Calculated values of band gaps are tabulated for 10 crystals that contain lithium. The method is G0W0@PBE and the program VASP. Before these calculations, the structures were relaxed with PBE. Unlike the other columns, the mean atomic mass comes directly from the formula.

| crystal | mean atomic mass (u) | band gap (eV) |
|---|---|---|
| LiAgF2 (P6_3/mmc) | 38.20 | 3.583 |
| LiTaO3 (R3c) | 47.18 | 5.209 |
| LiInO2 (P-6m2) | 38.44 | 1.491 |
| Li4Br3Cl (Pm-3m) | 37.87 | 7.431 |
| Li2BrCl (R-3m) | 32.31 | 7.354 |
| LiSbO2 (R-3m) | 40.17 | 1.087 |
| LiGaO2 (P3m1) | 27.17 | 2.491 |
| LiCdPO4 (I-4) | 30.62 | 5.487 |
| BaLiP (P-6m2) | 58.41 | 1.236 |
| Li3As (P6_3/mmc) | 23.94 | 1.208 |

The mean atomic mass does not follow the band gap in any evident way in these data. The largest band gap belongs to Li4Br3Cl (7.431 eV) and the smallest to LiSbO2 (1.087 eV).